For 12 crystals of space group P3m1, the lattice parameter a, band gap and density were computed at the PBE+D4 level with VASP. The table gives the results.

```
crystal	a (Å)	band gap (eV)	density (g/cm³)
Ga3InS4	3.6461	1.278	4.20
Bi5SbTe5Se	4.3640	0.000	8.05
MgCdS2	4.0738	2.015	3.51
Cu2SbBr	4.0071	0.000	5.84
AlGaSbAs	4.1522	0.290	4.76
LiAgBrCl	4.1884	2.118	3.64
Ga3InTe4	4.1181	0.000	5.62
Cu2SbI	4.3133	0.000	6.10
Al2SeS	3.6360	1.195	2.99
AlBiS3	3.8307	1.526	4.67
Bi2Sb4Te5Se	4.3006	0.000	7.21
Ga3InSe4	3.8205	0.603	5.23
```

As the band gap grows, the density tends to fall, though not in every case. An exception appears between LiAgBrCl (band gap 2.118 eV, density 3.64 g/cm³) and Al2SeS (band gap 1.195 eV, density 2.99 g/cm³). The band gap is larger for LiAgBrCl, but its density is higher. Crystals that contain antimony (5 in the table) reach a mean band gap of 0.058 eV, compared with 1.248 eV for the rest.

PBE+D4 usually gives band gaps smaller than those measured.